Calculated values of band gap and lattice parameter a for 7 crystals of space group P-4m2 that contain germanium are collected in the table. The calculations used PW91 in VASP.

```
crystal   band gap (eV)  a (Å)
Si7Ge8Sn           0.34  4.022
ZrGeO4             0.90  3.473
GeSn3              0.00  4.553
Si3Ge4Sn           0.24  4.066
Si3Ge4Pb           0.00  4.088
TaSi3Ge4           0.00  3.964
SiGeSn2            0.00  4.352
```

Looking at the lattice parameter a alone, the range runs from 3.473 Å for ZrGeO4 to 4.553 Å for GeSn3. A tendency is clear: where the band gap is larger, the lattice parameter a is mostly smaller. Against the trend, the lattice parameter a of Si3Ge4Sn (4.066 Å) is larger than that of TaSi3Ge4 (3.964 Å), even though the band gap of Si3Ge4Sn is larger, 0.24 eV against 0.00 eV. On average, the lattice parameter a is 4.248 Å for the 4 crystals that contain tin and 3.842 Å for the others.